Comparing crystals of space group P2_1/c by band gaps

The following table holds results for 10 crystals of space group P2_1/c, namely their band gaps. These were computed with LDA in Quantum ESPRESSO. The crystal structures used here were relaxed beforehand with r2SCAN. The mean atomic mass is taken from the formula of each crystal and does not come from the calculations.

| crystal | mean atomic mass (u) | band gap (eV) |
|---|---|---|
| VO2 | 27.6 | 0.000 |
| TaNO | 70.3 | 1.845 |
| TiO2 | 26.6 | 2.195 |
| I2O5 | 47.7 | 2.774 |
| HfSiO4 | 45.1 | 3.063 |
| LiCO2 | 12.7 | 3.216 |
| NaCO2 | 16.7 | 3.242 |
| ZrO2 | 41.1 | 3.542 |
| GeSe2O6 | 36.3 | 3.962 |
| HfO2 | 70.2 | 3.970 |

The largest band gap in the table belongs to HfO2 (3.970 eV), and the smallest to VO2 (0.000 eV). In this table, the band gap and the mean atomic mass show no clear relation to each other. A steady rise in the band gap is seen in the series TiO2 2.195 eV, ZrO2 3.542 eV, HfO2 3.970 eV, where one element is replaced by the next one down its group.